## Data brief: band gap, density and formation energy of crystals of space group P-3m1

Using GPAW 26.7.0, r2SCAN+D3(BJ) calculations were carried out for 14 crystals of space group P-3m1. The table holds their calculated band gap, density and formation energy.

| crystal | band gap (eV) | density (g/cm³) | formation energy (eV/atom) |
|---|---|---|---|
| TiP2O6F2 | 2.79 | 3.0 | −2.73 |
| Hf2TeSe3 | 0.00 | 7.6 | −1.41 |
| TaNbS4 | 0.00 | 5.7 | −1.29 |
| ZrSn2S6 | 1.34 | 4.2 | −1.04 |
| ZrSn3S8 | 0.92 | 4.2 | −0.87 |
| NbMoSe4 | 0.00 | 6.6 | −0.86 |
| TiSnSe4 | 0.18 | 5.5 | −0.84 |
| SrZn2As2 | 0.78 | 5.6 | −0.82 |
| CaZn2As2 | 0.93 | 5.2 | −0.81 |
| TaSnS4 | 0.00 | 5.6 | −0.75 |
| PtSnSe4 | 0.17 | 7.4 | −0.43 |
| CaAl2C2 | 1.16 | 3.1 | −0.40 |
| SrAl2C2 | 0.74 | 3.9 | −0.27 |
| BaAl2C2 | 0.00 | 4.7 | −0.11 |

The band gap mostly fell as the density rose across the table. An exception appeared between SrZn2As2 and BaAl2C2. The density was 5.6 g/cm³ for SrZn2As2 and 4.7 g/cm³ for BaAl2C2, but the band gap was 0.78 eV and 0.00 eV, so the band gap of SrZn2As2 was larger. Averaged over the 4 crystals that contain selenium, the density was 6.8 g/cm³, against 4.5 g/cm³ for the rest. The series CaAl2C2 3.1 g/cm³, SrAl2C2 3.9 g/cm³, BaAl2C2 4.7 g/cm³ differed in one element only, taken down a group, and the density grew at each step. Across the table, the density ranged from 3.0 g/cm³ for TiP2O6F2 to 7.6 g/cm³ for Hf2TeSe3.